**The density and volume per atom of crystals that contain phosphorus**

The following data cover 11 crystals that contain phosphorus. Their density and volume per atom were calculated with SevenNet-0+D3(BJ), using SevenNet 0.13.0. The mean atomic mass requires no calculation, being determined by the formula.

| crystal | structure | mean atomic mass (u) | density (g/cm³) | volume per atom (Å³) |
|---|---|---|---|---|
| NaPH4O5 | P2_1/m | 13 | 2.18 | 9.55 |
| Li6PClO5 | F-43m | 14 | 2.26 | 10.61 |
| Na2AsPH8O10 | Pm | 15 | 2.43 | 9.94 |
| GaBP2O8 | P-4 | 23 | 3.04 | 12.31 |
| ZnPO3 | R3 | 29 | 3.31 | 14.49 |
| GaAlP2 | P3m1 | 40 | 3.26 | 20.20 |
| Al2AsP | R3m | 40 | 3.09 | 21.48 |
| ZnSnP2 | Pmn2_1 | 62 | 4.54 | 22.47 |
| GaInP2 | Pmn2_1 | 62 | 4.52 | 22.62 |
| Cd2PCl | P3m1 | 73 | 4.30 | 28.09 |
| Lu4P2O3 | P-6m2 | 90 | 8.92 | 16.75 |

- Where the volume per atom is larger, the mean atomic mass is generally higher too.
- ZnSnP2 is an exception: its volume per atom is larger than that of Lu4P2O3 (22.47 Å³ against 16.75 Å³), yet its mean atomic mass is lower (62 u against 90 u).
- The 6 crystals that contain oxygen have a mean volume per atom of 12.28 Å³, against 22.97 Å³ for the rest.

It should be borne in mind that calculations such as these do not establish whether the crystals can be made. Several exist only on paper.